The numbers below are calculated, not measured. They give density of states near the Fermi level and Fermi velocity for 7 crystals of the NiAs type, from LDA runs in GPAW. All crystal structures come from an earlier relaxation with PBE. The mean atomic mass only depends on the formula. It isn't one of the calculated values.

| crystal | DOS within 0.2 eV of the Fermi level (states/eV per atom) | mean Fermi velocity (×10⁵ m/s) | mean atomic mass (u) |
|---|---|---|---|
| NiS | 0.654 | 3.4 | 45.4 |
| VS | 0.778 | 3.4 | 41.5 |
| TaN | 0.176 | 4.1 | 97.5 |
| NbN | 0.209 | 4.5 | 53.5 |
| ZrN | 0.275 | 4.6 | 52.6 |
| HfN | 0.263 | 5.0 | 96.2 |
| PdTe | 0.495 | 5.9 | 117.0 |

If you sort by mean atomic mass, the Fermi velocity mostly rises along with it. A higher mean atomic mass tends to mean a higher Fermi velocity. It doesn't hold for every pair. TaN has a mean atomic mass of 97.5 u and ZrN one of 52.6 u. Still, the Fermi velocity of TaN (4.1 ×10⁵ m/s) is lower than that of ZrN (4.6 ×10⁵ m/s).